Listed in this table are 11 crystals that contain antimony, together with their elastic constant C44, shear modulus and density. All values were calculated with MACE-MPA-0 using MACE 0.3.16.

| crystal | structure | C44 (GPa) | shear modulus (GPa) | density (g/cm³) |
|---|---|---|---|---|
| Cs5AuSb2 | R-3m | 3 | 6 | 4.95 |
| Ti3SbO2 | P-3m1 | 8 | 22 | 6.49 |
| YCd4SbS2O2 | P4/mmm | 10 | 19 | 5.72 |
| SiSnSb2 | P4/mmm | 12 | 8 | 6.71 |
| Al3GaIn3Sb7 | R3m | 18 | 21 | 4.92 |
| SrCaSb | I4/mmm | 20 | 23 | 3.97 |
| Al3Ga4InSb8 | P3m1 | 22 | 25 | 4.92 |
| GdMn2Sb2 | P-3m1 | 24 | 17 | 6.93 |
| Sc5CoSb3 | P6_3/mcm | 30 | 35 | 5.62 |
| Ba2TaSbO6 | P4/mmm | 42 | 54 | 7.15 |
| Ir2Sb | antifluorite | 65 | 55 | 15.28 |

Crystals with a higher elastic constant C44 tend, on the whole, to have a higher shear modulus as well. The tendency does not hold for GdMn2Sb2 and Ti3SbO2. With an elastic constant C44 of 24 GPa, GdMn2Sb2 lies above Ti3SbO2 at 8 GPa, yet the shear modulus of GdMn2Sb2 is lower, with 17 GPa against 22 GPa.